### Calculated band gaps of crystals of space group I4/m

We calculated the band gaps of 11 crystals of space group I4/m with revPBE in GPAW. The results are collected in the table below. Before these calculations, the structures had been relaxed with PBE, which is a different method. The column with the mean atomic mass was not calculated. It is obtained from the formula of each crystal.

```
crystal    band gap (eV)  mean atomic mass (u)
Ca2ScNbO6           3.24                    31
Al4Ni               0.00                    33
Sr2ScNbO6           3.04                    41
Sr2TiNbO6           0.00                    41
Sr2HfTiO6           2.72                    50
Sr2HfSnO6           3.96                    57
Sr2HfPbO6           2.24                    66
B2Te5               0.90                    94
Ga2Te5              1.04                   111
In2Te5              1.10                   124
Tl2Te5              0.28                   150
```

The mean atomic mass does not follow the band gap in any clear way for these crystals. If we take the 6 crystals that contain oxygen, their average band gap is 2.53 eV. The remaining crystals average 0.66 eV.

Calculations of this kind do not show whether all of these crystals can be made. Some of them exist only on paper.